### Calculated work function and density of states near the Fermi level for films that contain boron

Calculations with r2SCAN+rVV10 in VASP give the work function and density of states near the Fermi level shown here. The set holds 11 films that contain boron. All structures come from an earlier relaxation with r2SCAN.

```
crystal       crystal structure    film  work function (eV)  DOS within 0.2 eV of the Fermi level (states/eV per atom)
YB2(11-20)               P6/mmm  11.5 Å               3.035                                                       0.36
ZrB2(11-20)              P6/mmm   7.9 Å               4.044                                                       0.40
YNi2B2C(100)             I4/mmm   5.3 Å               4.119                                                       0.50
MoB(001)                   Cmcm  10.7 Å               4.348                                                       0.59
RhB(10-10)            NiAs type  11.6 Å               4.450                                                       0.19
HfB2(11-20)              P6/mmm  10.9 Å               4.551                                                       0.39
CoNiB2(001)              P2_1/m  16.0 Å               4.669                                                       0.45
HfTaB2(110)              P4/mmm   9.3 Å               5.097                                                       0.54
RuB2(100)                  Pmmn   8.6 Å               5.118                                                       0.27
NiB(001)                   Cmcm  10.4 Å               5.346                                                       0.27
MoB2(11-20)              P6/mmm  10.6 Å               5.375                                                       0.48
```

Of all the crystals here, MoB(001) has the highest density of states near the Fermi level. Its value is 0.59 states/eV per atom. The lowest density of states near the Fermi level is that of RhB(10-10), 0.19 states/eV per atom. No clear link between density of states near the Fermi level and work function appears here.